**Crystals that contain oxygen compared by band gaps**

The table lists the band gaps of 10 crystals that contain oxygen, which we calculate with HSEsol in VASP. Before these calculations, the crystal structures are relaxed with PBE. We take the mean atomic mass from the formula, so it does not depend on the calculations.

| crystal | band gap (eV) | mean atomic mass (u) |
|---|---|---|
| Sr2VBiO6 (I4/m) | 1.8 | 53 |
| ZrTiSn2O6 (Amm2) | 2.7 | 47 |
| Li2ZrWO6 (R3) | 4.4 | 38 |
| Sr2FePtO6 (P4/mmm) | 0.0 | 52 |
| Sr2HfTiO6 (Amm2) | 4.3 | 50 |
| Ba2SrHfTi2O9 (P3m1) | 3.6 | 52 |
| HfO2 (P4_2/mnm) | 5.4 | 70 |
| HfO2 (Pbca) | 5.8 | 70 |
| SiO2 (I-4) | 7.5 | 20 |
| CdNiSi2O6 (C2/c) | 4.1 | 32 |

We find no clear connection between the band gap and the mean atomic mass of these crystals. Of all crystals listed, SiO2 shows the largest band gap, at 7.5 eV, while Sr2FePtO6 shows the smallest, at 0.0 eV.